This table holds calculated values of the linear thermal expansion coefficient at 300 K and shear modulus for 7 crystals that contain platinum. The calculations were done in VASP at the PBEsol level.

| crystal | linear thermal expansion at 300 K (×10⁻⁶/K) | shear modulus (GPa) |
|---|---|---|
| Li2GaPt (F-43m) | 16 | 36.6 |
| LaPt (Cmcm) | 11 | 24.5 |
| AlPt (P2_13) | 9 | 82.0 |
| LiGa2Pt (Heusler) | 15 | 37.1 |
| AlCuPt2 (P4/mmm) | 10 | 93.5 |
| CoPtO2 (R-3m) | 5 | 109.2 |
| Pd3PtAs8 (R-3) | 8 | 67.3 |

The highest shear modulus in the table belongs to CoPtO2 (109.2 GPa). The lowest shear modulus belongs to LaPt (24.5 GPa). There is a general tendency for the shear modulus to be lower in crystals whose linear thermal expansion coefficient at 300 K is larger. Not every pair follows this. Although AlCuPt2 has a larger linear thermal expansion coefficient at 300 K than Pd3PtAs8 (10 ×10⁻⁶/K against 8 ×10⁻⁶/K), its shear modulus is higher (93.5 GPa against 67.3 GPa).